## Calculated band gap and lattice parameter c of crystals of space group Cmcm that contain fluorine

Table 1 lists the band gap and lattice parameter c of 7 crystals of space group Cmcm that contain fluorine. I calculated all values with PBEsol in SIESTA 5.4.2.

| crystal | band gap (eV) | c (Å) |
|---|---|---|
| MgCdHF3 | 4.196 | 6.76 |
| NaNiF3 | 1.179 | 7.29 |
| NaCoF3 | 0.000 | 7.36 |
| BiCN2F | 1.404 | 7.47 |
| LaCN2F | 2.516 | 7.80 |
| NaFeF3 | 0.000 | 7.42 |
| NaMgF3 | 6.566 | 7.38 |

Knowing the lattice parameter c of a crystal here gives no clear indication of its band gap. Although the lattice parameter c is almost equal for NaFeF3 (7.42 Å) and NaMgF3 (7.38 Å), the band gap is 0.000 eV for the former and 6.566 eV for the latter.

The band gaps reported here were obtained with PBEsol, which usually underestimates band gaps compared with experiment. Calculations of this kind do not show whether all of these crystals can be made, and some of them exist only on paper.